### Density of states near the Fermi level and substitution energy of point defects in crystals that contain tin

Using VASP 6.6.1 at the PBE level, we calculated the density of states near the Fermi level and substitution energy of 10 point defects in crystals that contain tin. The values are listed below.

```
crystal    crystal structure                      defect  DOS within 0.4 eV of the Fermi level (states/eV per atom)  substitution energy (eV)
NbSnS2              P6_3/mmc  Ga-doped, cell of 32 atoms                                                      0.360                       0.1
SiGe2Sn3                P3m1  Al-doped, cell of 24 atoms                                                      0.140                       0.1
Rb4Au7Sn2               R-3m   K-doped, cell of 26 atoms                                                      0.265                       0.0
Si5Sn3                   R3m  In-doped, cell of 32 atoms                                                      0.113                       0.5
FeSn                  P6/mmm  Al-doped, cell of 36 atoms                                                      0.729                      −0.4
SiSn                    Pmma  Sb-doped, cell of 32 atoms                                                      0.166                       0.4
Ba2TaSnO6             P4/mmm  Sb-doped, cell of 40 atoms                                                      0.086                       0.9
GeSn2C                 P-4m2  Sb-doped, cell of 32 atoms                                                      0.221                       0.5
ZnPt6Sn               P4/mmm  Al-doped, cell of 32 atoms                                                      0.610                      −1.5
CuAuSnBi                P3m1  Ga-doped, cell of 36 atoms                                                      0.387                       0.2
```

On the whole, the substitution energy is lower where the density of states near the Fermi level is higher. Sb-doped GeSn2C and Al-doped SiGe2Sn3 go against this tendency. The density of states near the Fermi level is higher for Sb-doped GeSn2C (0.221 states/eV per atom) than for Al-doped SiGe2Sn3 (0.140 states/eV per atom), whereas the substitution energy of Sb-doped GeSn2C, 0.5 eV, is higher than that of Al-doped SiGe2Sn3, 0.1 eV. At the top of the range for substitution energy is Sb-doped Ba2TaSnO6, with 0.9 eV. At the bottom is Al-doped ZnPt6Sn, with −1.5 eV. Only neutral defects are included, and the energies assume that atoms are exchanged with the pure elements.